Ionisation energy, electron affinity and band gap computed for films with (11-20) faces

The table lists the ionisation energy, electron affinity and band gap of 19 films with (11-20) faces, calculated with PBE0@PBE in GPAW. These calculations start from structures relaxed with r2SCAN.

| crystal | crystal structure | film | ionisation energy (eV) | electron affinity (eV) | band gap (eV) |
|---|---|---|---|---|---|
| RbBrO3(11-20) | R3m | 6.1 Å | 8.08 | 1.24 | 6.846 |
| BaMgC2O6(11-20) | R-3m | 10.1 Å | 8.33 | 1.61 | 6.724 |
| MgBeSe2(11-20) | P3m1 | 11.6 Å | 6.75 | 2.16 | 4.592 |
| MgZnSe2(11-20) | P3m1 | 6.2 Å | 7.01 | 2.83 | 4.178 |
| MgTe(11-20) | wurtzite | 6.8 Å | 6.68 | 2.52 | 4.157 |
| Al2InP3(11-20) | P3m1 | 4.0 Å | 6.69 | 3.05 | 3.641 |
| Zn2CdSe3(11-20) | P3m1 | 6.1 Å | 6.73 | 3.35 | 3.378 |
| Ga3AlAs4(11-20) | P3m1 | 4.0 Å | 6.36 | 3.09 | 3.273 |
| In2AsP(11-20) | P3m1 | 4.2 Å | 6.20 | 2.95 | 3.251 |
| CdTe(11-20) | wurtzite | 6.9 Å | 6.30 | 3.13 | 3.177 |
| Cd2TeSe(11-20) | P3m1 | 6.7 Å | 6.47 | 3.39 | 3.084 |
| ZnCdTe2(11-20) | P3m1 | 13.3 Å | 6.07 | 3.22 | 2.856 |
| Cs2O(11-20) | R-3m | 12.4 Å | 3.62 | 0.87 | 2.749 |
| NaInSe2(11-20) | R-3m | 6.0 Å | 5.72 | 3.18 | 2.539 |
| InAlSb2(11-20) | P3m1 | 8.9 Å | 5.52 | 3.34 | 2.186 |
| KBiS2(11-20) | R-3m | 6.1 Å | 4.97 | 2.93 | 2.041 |
| CaCd2P2(11-20) | P-3m1 | 6.5 Å | 5.18 | 3.43 | 1.746 |
| Ba2TlPCl2(11-20) | P-6m2 | 6.7 Å | 3.41 | 1.91 | 1.496 |
| CaGaGeH(11-20) | P3m1 | 6.2 Å | 4.59 | 3.18 | 1.408 |

The band gap and the ionisation energy tend to rise together: a larger band gap usually comes with a higher ionisation energy. The tendency does not hold for Cs2O(11-20) and CaCd2P2(11-20). Although Cs2O(11-20) has a larger band gap (2.749 eV against 1.746 eV), its ionisation energy of 3.62 eV is lower than the 5.18 eV of CaCd2P2(11-20). Of all entries, RbBrO3(11-20) has the largest band gap (6.846 eV) and CaGaGeH(11-20) the smallest band gap (1.408 eV).